# Table of density, volume per atom and lattice parameter c for a set of crystals of space group P312 that contain tungsten

For 6 crystals of space group P312 that contain tungsten, the density, volume per atom and lattice parameter c have been calculated with PET-OMAD-S, using UPET 0.3.1. The results are collected in the table below. The mean atomic mass is given by the composition and is therefore independent of the calculations reported here.

| crystal | density (g/cm³) | volume per atom (Å³) | c (Å) | mean atomic mass (u) |
|---|---|---|---|---|
| TaAl7Rh3W | 8.1 | 14.799 | 8.68 | 72 |
| Al7Rh3WMo | 7.4 | 14.466 | 8.48 | 65 |
| NbAl7Rh3W | 7.2 | 14.791 | 8.65 | 65 |
| TiAl7Rh3W | 6.9 | 14.627 | 8.64 | 61 |
| Al10WMo | 5.0 | 15.123 | 8.83 | 46 |
| TiAl10W | 4.5 | 15.414 | 8.93 | 42 |

At the upper end of the range, TiAl10W reaches a volume per atom of 15.414 Å³. At the lower end stands Al7Rh3WMo, with 14.466 Å³. In this table, volume per atom and lattice parameter c place the crystals in an identical order.